Calculated mean nearest-neighbour distance and density of crystals that contain copper

The table lists the mean nearest-neighbour distance and density of 9 crystals that contain copper. All values were calculated with optB86b-vdW in VASP 6.6.1.

```
crystal      structure  mean nearest-neighbour distance (Å)  density (g/cm³)
InNiCu2         P4/mmm                               2.6319            9.213
InCu2         P6_3/mmc                               2.5953            8.850
AlNiCu2         P4/mmm                               2.5156            7.475
LaNi3Cu2        P6/mmm                               2.5295            8.417
Y2MgNiCu          Cmmm                               2.7482            5.252
KMnCu3S4         P-43m                               2.3163            3.646
CuBr       zinc blende                               2.4524            5.245
Cu2ZnSnS4        P-42m                               2.3249            4.560
NiCu2         fluorite                               2.3565            7.657
```

Crystals with a higher density mostly have a larger mean nearest-neighbour distance as well. This is a trend, not a strict rule. Compare LaNi3Cu2 with Y2MgNiCu. The density is higher for LaNi3Cu2 (8.417 g/cm³) than for Y2MgNiCu (5.252 g/cm³). But the mean nearest-neighbour distance of LaNi3Cu2 (2.5295 Å) is smaller than that of Y2MgNiCu (2.7482 Å).